Calculations with PBEsol in GPAW gave the work function, mean nearest-neighbour distance and surface energy shown here. The table contains 6 films with (110) faces that contain antimony.

```
crystal	crystal structure	film	work function (eV)	mean nearest-neighbour distance (Å)	surface energy (J/m²)
ZnSnSb2(110)	I-42d	6.7 Å	4.72	2.667	0.55
ScPdSb(110)	half-Heusler	11.1 Å	3.94	2.662	1.41
AlSb(110)	zinc blende	6.5 Å	4.98	2.661	0.66
GaSb(110)	zinc blende	6.5 Å	4.66	2.645	0.59
MnNi2Sb(110)	Heusler	6.3 Å	4.57	2.520	1.27
TiFeSb(110)	half-Heusler	10.4 Å	4.16	2.444	1.70
```

As a rule, a higher surface energy comes with a smaller work function. The trend is clear but not strict. AlSb(110) and ZnSnSb2(110) go against this tendency. AlSb(110) has the higher surface energy of the two (0.66 J/m² against 0.55 J/m²). Yet its work function is larger (4.98 eV against 4.72 eV). The work function ranges from 3.94 eV for ScPdSb(110) to 4.98 eV for AlSb(110).